### Crystals that contain indium: formation energy, shear modulus and density

Below are 11 crystals that contain indium. The formation energy, shear modulus and density in the table come from SevenNet-0 calculations run in SevenNet.

| crystal | structure | formation energy (eV/atom) | shear modulus (GPa) | density (g/cm³) |
|---|---|---|---|---|
| Al3In5P8 | R3m | -0.3529 | 29.13 | 3.88 |
| AlGaIn2O6 | P-6m2 | -2.0277 | 70.17 | 6.04 |
| NaInSe | P4/mmm | -0.4696 | 6.53 | 3.63 |
| Mg3In2GeO8 | Cm | -2.1118 | 52.21 | 4.92 |
| ZnIn2O4 | spinel | -1.5489 | 47.90 | 6.43 |
| InNi2Sb | P-6m2 | -0.2228 | 27.50 | 8.44 |
| In6Sb2AsP3 | P31m | -0.1512 | 14.06 | 5.05 |
| In3Sb2P | Imm2 | -0.1224 | 12.45 | 5.19 |
| YScIn | P3m1 | -0.3974 | 8.96 | 5.29 |
| BaInH3 | cubic perovskite | -0.1357 | 4.62 | 5.29 |
| AlInCdO4 | Imma | -1.9387 | 50.94 | 6.00 |

AlGaIn2O6 has the highest shear modulus in the table at 70.17 GPa, and BaInH3 the lowest shear modulus at 4.62 GPa. The formation energy and the shear modulus tend to move in opposite directions in this table. Compare InNi2Sb with NaInSe: at -0.2228 eV/atom against -0.4696 eV/atom, the formation energy of InNi2Sb is higher, while its shear modulus of 27.50 GPa is higher than the 6.53 GPa of NaInSe. A further exception is In6Sb2AsP3 compared with YScIn. Its formation energy is higher (-0.1512 eV/atom vs. -0.3974 eV/atom), while its shear modulus is higher (14.06 GPa vs. 8.96 GPa). Split the table into the 4 crystals that contain oxygen and the others: the mean shear modulus is 55.30 GPa for the first group and 14.75 GPa for the second.